Below, the distance to the site's neighbours and change in volume per atom of 8 nitrogen-doped crystals that contain silicon are shown. These values were obtained from r2SCAN calculations in VASP 6.6.1.

| crystal | crystal structure | defect | mean distance to neighbours (Å) | change in volume (%) |
|---|---|---|---|---|
| Al2SiO5 | Pnma | N-doped, cell of 32 atoms | 1.708 | 1.08 |
| In2SiGeO7 | Cm | N-doped, cell of 33 atoms | 1.822 | 0.84 |
| Si2GeC | P3m1 | N-doped, cell of 32 atoms | 2.093 | 0.56 |
| Si3C | Pmn2_1 | N-doped, cell of 32 atoms | 1.952 | -0.27 |
| Si5GeC4 | Cm | N-doped, cell of 30 atoms | 1.951 | -0.51 |
| Si | diamond | N-doped, cell of 54 atoms | 2.046 | -2.20 |
| Mg2Si | antifluorite | N-doped, cell of 24 atoms | 2.758 | -2.26 |
| SiGe2 | P3m1 | N-doped, cell of 24 atoms | 2.097 | -4.39 |

The distance to the site's neighbours ranges from 1.708 Å for N-doped Al2SiO5 to 2.758 Å for N-doped Mg2Si. A tendency is seen between distance to the site's neighbours and change in volume per atom. Where the distance to the site's neighbours is larger, the change in volume per atom is mostly smaller.

One exception is N-doped Si2GeC compared with N-doped Si5GeC4: N-doped Si2GeC has the larger distance to the site's neighbours of the two (2.093 Å against 1.951 Å), yet its change in volume per atom is larger (0.56 % against -0.51 %). For N-doped Si2GeC, the distance to the site's neighbours is 2.093 Å, and for N-doped SiGe2, 2.097 Å. These are nearly the same. The change in volume per atom values, 0.56 % and -4.39 %, are not.